For 8 point defects in crystals that contain molybdenum, we calculated the density of states near the Fermi level and defect formation energy with PBE in ABINIT, and the results are collected below.

| crystal | crystal structure | defect | DOS within 0.4 eV of the Fermi level (states/eV per atom) | defect formation energy (eV) |
|---|---|---|---|---|
| AlCoMo2 | F-43m | Mo vacancy (next to 4 Co and 4 Mo), cell of 31 atoms | 1.00 | 1.963 |
| MoC | WC type | Mo vacancy, cell of 35 atoms | 0.32 | 5.488 |
| AlMo3 | Pm-3n | Al-on-Mo antisite, cell of 32 atoms | 0.52 | 0.540 |
| WMoSi4 | P4/mmm | Mo vacancy, cell of 23 atoms | 0.19 | 3.907 |
| Al10WMo | P312 | Al vacancy (site 2 of 5), cell of 35 atoms | 0.29 | 1.810 |
| NbWMoSi6 | I4mm | Mo-on-W antisite, cell of 36 atoms | 0.23 | -0.429 |
| TaWMo2P4 | Cm | P vacancy (next to 3 Mo and 3 W), cell of 23 atoms | 0.55 | 3.160 |
| Mo3PC2 | R32 | Mo vacancy, cell of 23 atoms | 0.40 | 3.995 |

The Mo vacancy in AlCoMo2 has the highest density of states near the Fermi level in the table, at 1.00 states/eV per atom, while the Mo vacancy in WMoSi4 has the lowest density of states near the Fermi level, at 0.19 states/eV per atom. There is no clear trend linking the density of states near the Fermi level to the defect formation energy in this set. Averaged over the 3 entries that contain aluminium, the density of states near the Fermi level comes to 0.60 states/eV per atom, against 0.34 states/eV per atom for the remaining crystals. Defect energies here are for neutral defects, with atoms exchanged with the pure elements.